# Computed density and mean nearest-neighbour distance for crystals that contain niobium

The table gives the density and mean nearest-neighbour distance of 11 crystals that contain niobium, all of which I computed at the PBE level using CP2K. Whether all of these crystals can actually be made is not addressed by the calculations, and some of them exist only on paper.

```
crystal,structure,density (g/cm³),mean nearest-neighbour distance (Å)
YHf2Nb,Pmm2,9.6,3.0850
TaNb3Bi2As2,Cm,10.3,2.6907
NbAl2,P6/mmm,4.9,2.6711
Nb4Zn3Al6Si3,Pmm2,5.5,2.6444
Nb3As3I2Br,Cm,5.8,2.6193
ZrNbCu2,Pmma,7.8,2.6136
TaNbP2,C2,8.7,2.5390
TaNbC2,Pmmn,11.1,2.2177
TaNbCN,P3m1,11.4,2.2064
Ba3SrNb2O9,P6_3/mmc,5.3,2.1849
Ti4NbRuC3N3,Pm,6.3,2.1103
```

In these data, knowing the density of a crystal says little about its mean nearest-neighbour distance. YHf2Nb shows the largest mean nearest-neighbour distance in the table, 3.0850 Å, while Ti4NbRuC3N3 shows the smallest, 2.1103 Å.